The table below lists the distance to the site's neighbours, density of states near the Fermi level and change in volume per atom of 8 point defects in crystals that contain indium, all calculated with PBEsol in VASP.

```
crystal     crystal structure                      defect  mean distance to neighbours (Å)  DOS within 0.4 eV of the Fermi level (states/eV per atom)  change in volume (%)
InBP2                    P3m1  Ge-doped, cell of 36 atoms                           2.3295                                                       0.20                -1.122
In4CN3                  Pm-3m   P-doped, cell of 32 atoms                           2.5142                                                       0.30                 3.182
Ga2In2Sb3P                R3m                      25% Pb                           2.7669                                                       0.19                 5.254
InAu2Bi                 P-6m2                    12.5% Ag                           2.8836                                                       0.31                -0.802
InAu2Sb                  Pmmn                    12.5% Pb                           2.9540                                                       0.38                 0.888
Ti2InN               P6_3/mmc  Pb-doped, cell of 32 atoms                           3.0114                                                       0.54                 0.455
Mg2In                   P-62m                    16.7% Au                           3.0320                                                       0.37                -4.144
In2Hg                  I4/mmm                      25% Cd                           3.2348                                                       0.39                -3.208
```

The distance to the site's neighbours spans from 2.3295 Å for Ge-doped InBP2 up to 3.2348 Å for In2Hg with 25% Cd. On the whole, a larger distance to the site's neighbours goes with a higher density of states near the Fermi level in this table. Ga2In2Sb3P with 25% Pb and Ge-doped InBP2 run against this tendency: the distance to the site's neighbours of Ga2In2Sb3P with 25% Pb is larger (2.7669 Å against 2.3295 Å), yet its density of states near the Fermi level is lower (0.19 states/eV per atom against 0.20 states/eV per atom). For Pb-doped Ti2InN, the distance to the site's neighbours is 3.0114 Å and the density of states near the Fermi level is 0.54 states/eV per atom. For Mg2In with 16.7% Au, the distance to the site's neighbours is nearly the same at 3.0320 Å, while the density of states near the Fermi level is clearly different at 0.37 states/eV per atom.